**Overview of Debye temperature and formation energy for crystals of space group C222**

You'll find 11 crystals of space group C222 listed below together with their Debye temperature and formation energy, each calculated with PET-OMAD-S using UPET 0.3.1.

```
crystal        elastic Debye temperature (K)  formation energy (eV/atom)
Nb8C3N3                               587.23                     -0.9139
TiTa2Si6                              539.47                     -0.6139
HfTa2Si6                              485.71                     -0.5831
Ti2WMoSi8                             608.05                     -0.5760
ZrHfTi2Si4Ge4                         471.43                     -0.5637
HfMo2Si6                              560.61                     -0.5497
AlGa2In2N5                            498.62                     -0.4982
TiTa2WSi4Ge4                          460.72                     -0.3906
Ga6SbAsP4                             346.98                     -0.3108
Mg3Ag5                                249.69                     -0.1890
TiTaSiC3                              463.49                     -0.0155
```

If you compare two crystals, the one with the higher formation energy usually has the lower Debye temperature. The trend breaks down for HfMo2Si6 and HfTa2Si6. Although HfMo2Si6 has the higher formation energy of the two (-0.5497 eV/atom and -0.5831 eV/atom), its Debye temperature is higher than that of HfTa2Si6 (560.61 K and 485.71 K).